Fermi velocity, volume per atom and density of states near the Fermi level of crystals that contain selenium

Below you will find 9 crystals that contain selenium, each with its Fermi velocity, volume per atom and density of states near the Fermi level as calculated in CP2K 2026.2 with PBE.

| crystal | structure | mean Fermi velocity (×10⁵ m/s) | volume per atom (Å³) | DOS within 0.2 eV of the Fermi level (states/eV per atom) |
|---|---|---|---|---|
| PtSe | rock salt | 10.68 | 18.7 | 0.540 |
| AuSbSeS | Amm2 | 7.65 | 22.6 | 0.249 |
| GaCuSe2 | P4/mmm | 7.35 | 19.0 | 0.433 |
| MgCdTeSe | P4/mmm | 4.91 | 25.4 | 0.165 |
| NbSeF2 | P4/mmm | 4.67 | 21.2 | 0.525 |
| ZnSe | rock salt | 4.65 | 19.5 | 0.288 |
| Mn2TeSe | P4/mmm | 4.59 | 22.6 | 0.357 |
| PdPtSe2 | P-3m1 | 4.30 | 19.2 | 0.505 |
| TiSe | NiAs type | 2.30 | 17.4 | 0.679 |

As a rough guide, the crystals whose volume per atom is larger are mostly the ones whose density of states near the Fermi level is lower. Compare NbSeF2 with GaCuSe2: the volume per atom is 21.2 Å³ for NbSeF2 and 19.0 Å³ for GaCuSe2, so NbSeF2 has the larger volume per atom. Even so, its density of states near the Fermi level of 0.525 states/eV per atom is higher than the 0.433 states/eV per atom of GaCuSe2. With a volume per atom of 19.5 Å³, ZnSe is very close to PdPtSe2 at 19.2 Å³. Even so, the density of states near the Fermi level of ZnSe is 0.288 states/eV per atom, clearly apart from the 0.505 states/eV per atom of PdPtSe2. Of the crystals in the table, MgCdTeSe has the largest volume per atom (25.4 Å³) and TiSe the smallest volume per atom (17.4 Å³).